## Calculated mean nearest-neighbour distance, lattice parameter c and maximum zone-centre phonon frequency without LO shift of crystals of space group I4_1/amd that contain nitrogen

Here I report calculated mean nearest-neighbour distance, lattice parameter c and maximum zone-centre phonon frequency without LO shift for 8 crystals of space group I4_1/amd that contain nitrogen. All values come from PBEsol calculations carried out in the unnamed plane-wave code.

| crystal | mean nearest-neighbour distance (Å) | c (Å) | max. phonon at Γ, no LO shift (cm⁻¹) |
|---|---|---|---|
| Al2N | 1.9589 | 7.607 | 666.9 |
| Ti2N | 2.0298 | 8.775 | 652.9 |
| W2N | 2.0967 | 7.899 | 653.1 |
| HfCuN2 | 2.1196 | 10.213 | 641.3 |
| MgHfN2 | 2.1895 | 9.099 | 559.1 |
| Sc2N | 2.2035 | 9.458 | 481.2 |
| HfCdN2 | 2.2081 | 9.921 | 514.6 |
| CaHfN2 | 2.2142 | 9.454 | 551.8 |

As a rule, though not without exceptions, the crystals with a higher maximum zone-centre phonon frequency without LO shift are those whose mean nearest-neighbour distance is smaller. An exception: CaHfN2 has a higher maximum zone-centre phonon frequency without LO shift than Sc2N (551.8 cm⁻¹ against 481.2 cm⁻¹), yet its mean nearest-neighbour distance of 2.2142 Å is larger than the 2.2035 Å of Sc2N. CaHfN2 shows the largest mean nearest-neighbour distance in the table, 2.2142 Å, while Al2N shows the smallest, 1.9589 Å.